**Band gaps for a set of crystals that contain aluminium**

For 18 crystals that contain aluminium, the band gaps were calculated in GPAW 26.7.0 at the r2SCAN level and are listed below. All geometries come from an earlier relaxation with PBEsol. Unlike the other columns, the mean atomic mass is taken from the formula rather than calculated.

```
crystal,structure,band gap (eV),mean atomic mass (u)
AlInCdTe4,I-4,1.55,109
Al2Cu2Ag2Au3,P3m1,0.00,110
AlGaBP3,Imm2,0.98,33
AlB3P4,P-43m,1.13,23
Al5GaP6,P3m1,1.86,33
Al7Pt,Pmmm,0.00,48
AlN,rock salt,5.36,20
Sc2AlN3,P-3m1,0.78,26
Ti2AlTlS6,Pmm2,1.14,52
Al5As4P,Imm2,1.77,47
HfAl,P4/mmm,0.00,103
AlIn3,Cu3Au type,0.00,93
AlAg,P-3m1,0.00,67
AlInGe,P6_3/mmc,0.00,71
Ta2AlGa,Pmmm,0.00,115
Al4SeS3,Pm,2.09,35
AlIn3As4,P-43m,0.73,84
AlH3,Pnnm,3.77,8
```

By and large, mean atomic mass decreases as band gap increases across these crystals. Against the tendency, AlInCdTe4 shows a larger band gap than Al7Pt (1.55 eV vs. 0.00 eV), while its mean atomic mass is higher (109 u vs. 48 u). Another departure from the trend involves Al5As4P and Sc2AlN3. Although the band gap of Al5As4P is larger (1.77 eV versus 0.78 eV), its mean atomic mass of 47 u is higher than the value of 26 u for Sc2AlN3.